**Calculated values of mean nearest-neighbour distance, band gap and formation energy for crystals of space group R-3m that contain sulfur**

For 8 crystals of space group R-3m that contain sulfur, the mean nearest-neighbour distance, band gap and formation energy were calculated with PBEsol, using SIESTA. The results are collected in the following table. Unlike the other columns, the mean atomic mass was not calculated but taken from the chemical formula.

```
crystal   mean nearest-neighbour distance (Å)  band gap (eV)  mean atomic mass (u)  formation energy (eV/atom)
Mg3Sn2S2                                 2.65          0.000                 53.49                     −0.4098
Ge2SeS                                   2.73          0.000                 64.07                     −0.3166
Hf3SnS8                                  2.54          0.000                 75.89                     −1.3617
Sn2SeS                                   2.92          0.000                 87.11                     −0.5215
CdPbS2                                   2.78          0.747                 95.93                     −0.6909
Bi2S3                                    2.73          0.000                102.83                      0.0823
Pb2SeS                                   3.00          0.331                131.36                     −0.6225
Pb7Se5S2                                 3.03          0.338                136.38                     −0.6192
```

- As a tendency, the mean nearest-neighbour distance increased along with the mean atomic mass across the table.
- One exception was Bi2S3: its mean atomic mass was higher than that of Sn2SeS (102.83 u against 87.11 u), yet its mean nearest-neighbour distance, 2.73 Å, was smaller than the 2.92 Å of Sn2SeS.
- Of all the crystals listed, Pb7Se5S2 had the largest mean nearest-neighbour distance and Hf3SnS8 the smallest.

The band gaps from PBEsol were expected to lie below measured ones, as is usual for this method.